**Computed density of states near the Fermi level and volume per atom across crystals of two elements**

Below are the calculated density of states near the Fermi level and volume per atom of 14 crystals of two elements. All values were obtained with PBEsol in VASP 6.6.1.

```
crystal	DOS within 0.2 eV of the Fermi level (states/eV per atom)	volume per atom (Å³)
PtIr (CsCl type)	1.504	14.9
CrNi3 (R-3m)	1.501	10.5
Pd2Ir (Cmmm)	1.479	14.3
TiSn (P6_3mc)	1.027	23.3
FeCo (P2/c)	1.007	10.9
AuF (rock salt)	0.823	15.0
IrRu3 (P-3m1)	0.806	13.5
Al3Mo (Cu3Au type)	0.782	14.9
AgPt (P3m1)	0.712	15.6
NbS2 (rutile)	0.522	19.8
WMo (R3)	0.501	15.8
MgAl2 (P-3m1)	0.414	18.2
SiPb (P3m1)	0.390	24.9
LaGe2 (I4_1/amd)	0.382	23.2
```

SiPb shows the largest volume per atom, 24.9 Å³, while CrNi3 shows the smallest volume per atom, 10.5 Å³. As a rule, though with exceptions, the crystals with a higher density of states near the Fermi level have a smaller volume per atom. The tendency does not hold for TiSn and AgPt. Although TiSn has the higher density of states near the Fermi level, 1.027 states/eV per atom compared with 0.712 states/eV per atom, its volume per atom of 23.3 Å³ is larger than the 15.6 Å³ of AgPt. TiSn and FeCo have nearly the same density of states near the Fermi level (1.027 states/eV per atom and 1.007 states/eV per atom), but their volume per atom differs clearly: 23.3 Å³ against 10.9 Å³.